## Table of band gaps for crystals of four elements

The table lists band gaps for 8 crystals of four elements, calculated with PBEsol in GPAW 26.7.0 with local orbitals. Unlike the other columns, the mean atomic mass comes from the formula and was not calculated.

| crystal | band gap (eV) | mean atomic mass (u) |
|---|---|---|
| Al3Ga2InAs6 (Cm) | 0.837 | 65 |
| CaCu2GeTe4 (Ama2) | 0.000 | 94 |
| Zn2Co6SeC (P4/mmm) | 0.000 | 58 |
| SiGeSn2O8 (Pmmm) | 0.803 | 39 |
| Mn6GaInC2 (Fm-3m) | 0.000 | 54 |
| ZrHfWC3 (P3m1) | 0.000 | 82 |
| ZrTi2Pb3O9 (Pm) | 1.877 | 64 |
| NaInTeSe (C2/m) | 1.152 | 86 |

Averaged over the 3 crystals that contain carbon, the band gap is 0.000 eV, against 0.934 eV for the rest. For these crystals, the mean atomic mass and the band gap show no evident connection.

With PBEsol, calculated band gaps tend to come out smaller than measured values.